**Crystals that contain nitrogen: calculated net spin moment per atom, mean nearest-neighbour distance and density**

The table lists the net spin moment per atom, mean nearest-neighbour distance and density of 10 crystals that contain nitrogen. All values were calculated with rev-vdW-DF2 in VASP.

| crystal | structure | net moment per atom (μB) | mean nearest-neighbour distance (Å) | density (g/cm³) |
|---|---|---|---|---|
| FePb2N2 | I4/mmm | 0.7 | 2.0887 | 8.8 |
| CrPb2N2 | I4/mmm | 0.4 | 2.0960 | 8.4 |
| CrCuIN | R3m | 0.8 | 2.1268 | 6.1 |
| Co2NF | R3m | 0.5 | 1.8642 | 5.7 |
| MnSnN2 | P3m1 | 0.6 | 1.9297 | 5.7 |
| VFeBr2N2 | P-6m2 | 0.7 | 2.1018 | 4.9 |
| CuPbH12N2O6 | P-1 | 0.0 | 1.1110 | 3.8 |
| VFeN2Cl2 | P-6m2 | 0.7 | 2.0448 | 3.7 |
| FeB2N3 | R32 | 0.2 | 1.5141 | 3.7 |
| CuSiH12N2O6 | P-1 | 0.0 | 1.0887 | 2.5 |

The net spin moment per atom averages 0.3 μB over the 3 crystals that contain copper. Over the rest it averages 0.5 μB. Most crystals with a larger net spin moment per atom also have a larger mean nearest-neighbour distance. The rule is not strict. Compare MnSnN2 with CrPb2N2. The net spin moment per atom is larger for MnSnN2 (0.6 μB) than for CrPb2N2 (0.4 μB). Still, the mean nearest-neighbour distance of MnSnN2 is smaller, at 1.9297 Å against 2.0960 Å.